For 8 films that contain sodium, the band gap, ionisation energy and electron affinity were determined by calculation. The method was WC and the code was GPAW 26.7.0. Prior to these calculations, all structures were relaxed using PBEsol.

| crystal | crystal structure | film | band gap (eV) | ionisation energy (eV) | electron affinity (eV) |
|---|---|---|---|---|---|
| Na3Bi(0001) | P6_3/mmc | 9.6 Å | 0.2 | 2.82 | 2.64 |
| NaBiS2(11-20) | R-3m | 8.0 Å | 1.8 | 4.77 | 2.98 |
| Na3PS3O(001) | – | 14 Å, O at the surface | 2.4 | 4.83 | 2.43 |
| NaLiAl2O4(010) | C2/m | 7.1 Å | 3.2 | 5.29 | 2.11 |
| Na3PTeS3(001) | – | 14 Å, Te at the surface | 1.6 | 5.62 | 3.99 |
| Na3PS4(001) | – | 14 Å, S at the surface | 2.4 | 5.72 | 3.35 |
| Na3PSeS3(001) | – | 14 Å, Se at the surface | 2.1 | 5.76 | 3.63 |
| NaCl(110) | rock salt | 7.9 Å | 4.4 | 6.31 | 1.95 |

NaCl(110) shows the largest band gap of the set (4.4 eV). At the other end lies Na3Bi(0001), with 0.2 eV. The electron affinity and the band gap broadly move in opposite directions: where the former is larger, the latter is usually smaller. Na3PSeS3(001) and Na3Bi(0001) run counter to this tendency. The electron affinity of Na3PSeS3(001) (3.63 eV) exceeds that of Na3Bi(0001) (2.64 eV), whereas the band gap of Na3PSeS3(001) (2.1 eV) is larger than that of Na3Bi(0001) (0.2 eV).